**On the mean nearest-neighbour distance and band gap of single layers**

Calculations with PBE in VASP were made for 14 single layers, and the mean nearest-neighbour distance and band gap obtained from them are listed below.

| crystal | mean nearest-neighbour distance (Å) | band gap (eV) |
|---|---|---|
| Mo3SeS5 | 2.426 | 1.642 |
| W2TeS3 | 2.468 | 1.548 |
| WMo3Se6S2 | 2.476 | 1.511 |
| W2Mo2TeSe6S | 2.515 | 1.399 |
| ScInSe3 | 2.609 | 0.731 |
| InSb3Te3S3 | 2.750 | 0.649 |
| V2ReMoS8 | 2.361 | 0.000 |
| ZrReSe4 | 2.568 | 0.000 |
| NbMoSe4 | 2.565 | 0.000 |
| InAuTe2 | 2.775 | 0.000 |
| InAuS2 | 2.478 | 0.000 |
| Nb2PdSe3S3 | 2.459 | 0.000 |
| TiCrSe3 | 2.538 | 0.000 |
| CrMoO6 | 1.745 | 0.000 |

Among the crystals of the table, InAuTe2 had the largest mean nearest-neighbour distance, at 2.775 Å, and CrMoO6 the smallest, at 1.745 Å. The band gap and the mean nearest-neighbour distance did not show any clear connection here.